Here are 10 crystals that contain phosphorus, and for each one we've got the isotopically pure lattice thermal conductivity at 300 K and Young's modulus, computed with PBEsol using VASP.

| crystal | lattice thermal conductivity at 300 K, single isotopes (W/(m K)) | Young's modulus (GPa) |
|---|---|---|
| In4AsP3 (P-4m2) | 33 | 80 |
| GaIn2P3 (Imm2) | 41 | 96 |
| Al3InP4 (P-43m) | 30 | 106 |
| Ga4AsP3 (P-43m) | 46 | 126 |
| Al2GaP2N (I-4m2) | 26 | 149 |
| Al2BP3 (Imm2) | 61 | 155 |
| B4SbP3 (P-43m) | 186 | 305 |
| BP (wurtzite) | 476 | 372 |
| B2PN (Pmn2_1) | 82 | 473 |
| B4PN3 (P-43m) | 162 | 613 |

The range of Young's modulus runs from 80 GPa for In4AsP3 up to 613 GPa for B4PN3. In most cases, a crystal with a higher Young's modulus also has a higher isotopically pure lattice thermal conductivity at 300 K. One exception is Al2GaP2N against GaIn2P3: Al2GaP2N has the higher Young's modulus (149 GPa versus 96 GPa), but its isotopically pure lattice thermal conductivity at 300 K is lower, 26 W/(m K) versus 41 W/(m K). If you split off the 5 crystals that contain boron, their average Young's modulus is 384 GPa, compared with 111 GPa for the others.